For 6 crystals of space group F-43m that contain germanium, I calculated the lattice parameter a, minimum optical phonon frequency and maximum zone-centre phonon frequency without LO shift with SevenNet-l3i5, using SevenNet. The values are collected below.

| crystal | a (Å) | min. optical phonon at Γ (cm⁻¹) | max. phonon at Γ, no LO shift (cm⁻¹) |
|---|---|---|---|
| VFeNiGe | 5.76 | 118.0 | 220.0 |
| MnCoNiGe | 5.76 | 84.0 | 205.5 |
| VFeIrGe | 5.96 | 82.8 | 218.4 |
| MgZnAgGe | 6.65 | 80.5 | 187.7 |
| SiGeO4 | 7.72 | -123.2 | 1110.8 |
| HfGeO4 | 8.50 | -39.9 | 984.8 |

The lattice parameter a and the minimum optical phonon frequency broadly move in opposite directions. Crystals with a larger lattice parameter a mostly have a lower minimum optical phonon frequency. An exception is HfGeO4: its lattice parameter a (8.50 Å) is larger than that of SiGeO4 (7.72 Å), yet its minimum optical phonon frequency (-39.9 cm⁻¹) is higher than that of SiGeO4 (-123.2 cm⁻¹). In the table above, negative phonon frequencies denote imaginary frequencies. An imaginary frequency indicates that the structure is not stable in this form.